Calculated change in volume per atom and distance to the site's neighbours for selenium-doped crystals that contain sulfur

All values of change in volume per atom and distance to the site's neighbours in this table come from Stillinger-Weber calculations performed with LAMMPS on 10 selenium-doped crystals that contain sulfur.

| crystal | crystal structure | defect | change in volume (%) | mean distance to neighbours (Å) |
|---|---|---|---|---|
| Cd5Te4S | R3m | Se-doped, cell of 30 atoms | -1.34 | 2.640 |
| Hg2TeS | R3m | Se-doped, cell of 28 atoms | -1.26 | 2.622 |
| HgS | zinc blende | Se-doped, cell of 32 atoms | 0.64 | 2.612 |
| CdHgS2 | R3m | Se-doped, cell of 28 atoms | 0.77 | 2.598 |
| ZnHgS2 | P3m1 | Se-doped, cell of 36 atoms | 0.69 | 2.528 |
| Zn2CdHgS4 | R3m | Se-doped, cell of 32 atoms | 0.82 | 2.521 |
| Zn2TeS | R3m | Se-doped, cell of 28 atoms | 0.83 | 2.509 |
| CdZnS2 | P3m1 | Se-doped, cell of 36 atoms | 0.73 | 2.505 |
| Zn5TeS4 | R3m | Se-doped, cell of 30 atoms | 1.19 | 2.463 |
| ZnS | R3m | Se-doped, cell of 40 atoms | 1.11 | 2.421 |

Of all entries, Se-doped Cd5Te4S has the smallest change in volume per atom at -1.34 %, whereas Se-doped Zn5TeS4 reaches 1.19 %, the largest change in volume per atom listed. In most cases, a larger distance to the site's neighbours goes together with a smaller change in volume per atom. An exception is Se-doped Zn2CdHgS4: its distance to the site's neighbours (2.521 Å) is larger than that of Se-doped CdZnS2 (2.505 Å), yet its change in volume per atom, 0.82 %, is larger than that of Se-doped CdZnS2 (0.73 %). Averaged over the 6 entries that contain zinc, the change in volume per atom is 0.90 %, whereas the remaining crystals average -0.30 %.